**Computed density and Young's modulus of crystals that contain tin**

Calculations with PET-MAD-S 1.6 in UPET gave the density and Young's modulus of 12 crystals that contain tin, which are listed in the table. The mean atomic mass was worked out from the formula and was not part of the computed results.

\begin{tabular}{lrrr}
\hline
crystal & density (g/cm³) & mean atomic mass (u) & Young's modulus (GPa) \\
\hline
Si6SnC9 (P3m1) & 3.9 & 24.71 & 122 \\
MgSnAsP (R3m) & 3.9 & 62.23 & 56 \\
Si5Ge3Sn2 (Imm2) & 4.2 & 59.57 & 100 \\
Si6GeSn3C2 (P3) & 4.5 & 51.77 & 146 \\
Si3Ge2Sn3 (Cm) & 4.6 & 73.21 & 77 \\
CdSnSb2 (I-42d) & 5.6 & 118.66 & 50 \\
BeSn2PbAs4 (I-4) & 5.7 & 94.17 & 11 \\
GeSnTe2 (P4/mmm) & 6.2 & 111.63 & 63 \\
GeSn5C4 (R3m) & 6.6 & 71.42 & 138 \\
Zn3SnTe4 (Pm-3m) & 6.7 & 103.16 & 81 \\
GeSn2Pb3 (P3m1) & 7.1 & 155.27 & 41 \\
LaPt2Sn (P4/mmm) & 12.6 & 161.94 & 36 \\
\hline
\end{tabular}

The Young's modulus ranged from 11 GPa for BeSn2PbAs4 to 146 GPa for Si6GeSn3C2. In most pairs of crystals, the one with the higher mean atomic mass had the lower Young's modulus.

CdSnSb2 and BeSn2PbAs4 did not fit this. The mean atomic mass of CdSnSb2 was higher (118.66 u against 94.17 u), but its Young's modulus, 50 GPa, was higher than the 11 GPa of BeSn2PbAs4. Likewise, Zn3SnTe4 had a higher mean atomic mass than MgSnAsP, 103.16 u compared with 62.23 u. Its Young's modulus, at 81 GPa, was nevertheless higher than the 56 GPa recorded for MgSnAsP. The mean Young's modulus was 135 GPa for the 3 crystals that contain carbon and 57 GPa for the rest.